## Results for elemental crystals: density and volume per atom

Listed below are the density and volume per atom of 9 elemental crystals, as calculated with r2SCAN+D3(BJ) in GPAW.

| crystal | structure | density (g/cm³) | volume per atom (Å³) |
|---|---|---|---|
| La | hcp | 6.3 | 36.69 |
| Y | hcp | 4.5 | 32.78 |
| Sb | R-3m | 6.6 | 30.53 |
| Mg | hcp | 1.8 | 22.26 |
| Ti | hcp | 4.7 | 16.90 |
| W | fcc | 19.0 | 16.08 |
| Os | hcp | 22.9 | 13.79 |
| Ru | hcp | 12.5 | 13.38 |
| C | P6_3/mmc | 3.6 | 5.60 |

The density does not follow the volume per atom in any clear way in this set. We use density = 1.6605 × (mean atomic mass in u) / (volume per atom in Å³), which gives the density in g/cm³.